For 11 crystals of three elements, the bulk modulus, shear modulus, transverse speed of sound and maximum zone-centre phonon frequency without LO shift were calculated with PET-MAD-S 1.6, using UPET 0.3.1. The values are collected below.

```
crystal	structure	bulk modulus (GPa)	shear modulus (GPa)	transverse speed of sound (km/s)	max. phonon at Γ, no LO shift (cm⁻¹)
K4CdSb2	R-3m	13	5	1.39	220
Cs4RbF5	C2/m	24	12	1.60	212
Ga2TeS	R-3m	58	22	1.96	180
Zr2TiZn	P4/mmm	93	25	2.00	197
In2AsP	C2	60	27	2.28	309
HfTaMo4	Cmmm	176	95	2.80	261
NbPtRh2	P4/mmm	244	130	3.06	209
Mg10Al3Sn	Cm	46	24	3.17	317
ZrNbGe4	F222	120	90	3.43	279
MoSiGe	Fdd2	171	126	4.05	356
TiAlN2	P-4m2	194	97	5.07	717
```

- The bulk modulus ranges from 13 GPa for K4CdSb2 up to 244 GPa for NbPtRh2.
- In most cases a crystal whose shear modulus is higher than another's also has a bulk modulus that is higher.
- One case against the tendency: In2AsP has a shear modulus of 27 GPa and Zr2TiZn one of 25 GPa, but the bulk modulus of In2AsP (60 GPa) is lower than that of Zr2TiZn (93 GPa).